A survey of elastic constant C11, longitudinal speed of sound and elastic constant C12 in crystals of space group R3

What follows is a table of 10 crystals of space group R3, each given with its elastic constant C11, longitudinal speed of sound and elastic constant C12. None of these figures was measured: they come from calculations with PET-OMat-S, carried out in UPET 0.3.1. Not every crystal in this list is known to be obtainable, and calculations of this sort cannot decide the question. A few exist only on paper.

```
crystal	C11 (GPa)	longitudinal speed of sound (km/s)	C12 (GPa)
AlRu2BiO6	270	5.7	162.39
Ti2ZnNiO6	310	7.3	153.17
CrFe3O6	321	7.9	146.04
TiMnAl2O6	332	8.4	145.50
Al2FeBiO6	324	6.6	132.85
Al4NiCu3	150	5.3	111.19
LaScBi2O6	128	3.9	92.22
Zr3Sn3N8	173	5.4	91.62
Li2TaAsO6	282	7.1	45.10
NbCr2AlS6	145	6.0	43.42
```

A higher longitudinal speed of sound usually goes along with a higher elastic constant C11, although the pattern is not strict. The trend fails for Ti2ZnNiO6 against Al2FeBiO6: Ti2ZnNiO6 leads in longitudinal speed of sound (7.3 km/s against 6.6 km/s), but its elastic constant C11 is lower (310 GPa against 324 GPa).

The spread in longitudinal speed of sound is bounded by LaScBi2O6, at 3.9 km/s, and TiMnAl2O6, at 8.4 km/s. Averaged over the 3 crystals that contain bismuth, the longitudinal speed of sound is 5.4 km/s. For the remainder, the average is 6.8 km/s.